Calculated mean nearest-neighbour distance and degree of spin polarisation near the Fermi level of crystals that contain palladium

In this example we look at 9 crystals that contain palladium. For each of them the table gives the mean nearest-neighbour distance and degree of spin polarisation near the Fermi level, all calculated with PBE using VASP 6.6.1.

| crystal | structure | mean nearest-neighbour distance (Å) | degree of spin polarisation (%) |
|---|---|---|---|
| Fe2Pd3Pt3 | P4mm | 2.749 | 40 |
| Ni3Pd | R-3m | 2.501 | 77 |
| Ni3Pd | Pmmn | 2.508 | 83 |
| MnNi2Pd | I4/mmm | 2.616 | 42 |
| Mn5Pd3Pt2 | P2/m | 2.704 | 36 |
| Ni5Pd3 | I4/mmm | 2.606 | 79 |
| MnCoPdPt | Pmm2 | 2.670 | 47 |
| MnPd3 | Cu3Au type | 2.773 | 15 |
| NiPd | Pmmn | 2.549 | 80 |

In most cases, the crystal with the larger mean nearest-neighbour distance of a pair is also the one whose degree of spin polarisation near the Fermi level is lower, so one property tends to fall as the other rises. The comparison of NiPd with Ni3Pd (R-3m) goes against the trend. Although NiPd has the larger mean nearest-neighbour distance of the two, 2.549 Å rather than 2.501 Å, its degree of spin polarisation near the Fermi level is higher: 80 % against 77 %. A similar mean nearest-neighbour distance does not guarantee a similar degree of spin polarisation near the Fermi level, as MnNi2Pd and Ni5Pd3 show. With 2.616 Å and 2.606 Å, their mean nearest-neighbour distance hardly differs, but the degree of spin polarisation near the Fermi level is 42 % and 79 % respectively. If we sort the table by degree of spin polarisation near the Fermi level, Ni3Pd (Pmmn) comes out on top with 83 %, and MnPd3 sits at the bottom with 15 %.